Calculations with r2SCAN in the unnamed code were carried out for 10 crystals that contain tin. The table gives the resulting mean nearest-neighbour distance and effective hole mass.

```
crystal              mean nearest-neighbour distance (Å)  hole mass (mₑ)
GeSn4Te5 (I4)                                       2.97            0.12
Sn2Se3S (C2)                                        2.48            0.55
Ba3Hf2SnO9 (P4/mmm)                                 2.25            1.35
Sn2PbO4 (P4_2/mbc)                                  2.16            0.98
CdSn2O3 (C2/m)                                      2.16            1.22
GeSn3S8 (C2)                                        2.33            0.74
Mg8SiGe2Sn (I4/mmm)                                 2.77            0.20
ZrSiGeSnO8 (P-1)                                    1.85            1.71
SiGe4SnN8 (R3m)                                     1.90            0.73
CdHgSnSe3 (P3m1)                                    2.70            0.57
```

In most cases, a crystal with a larger effective hole mass has a smaller mean nearest-neighbour distance. The tendency does not hold for Ba3Hf2SnO9 and SiGe4SnN8. Although the effective hole mass of Ba3Hf2SnO9 is larger (1.35 mₑ, compared with 0.73 mₑ), its mean nearest-neighbour distance of 2.25 Å is larger than the 1.90 Å of SiGe4SnN8. GeSn4Te5 shows the largest mean nearest-neighbour distance, 2.97 Å, whereas ZrSiGeSnO8 shows the smallest, 1.85 Å.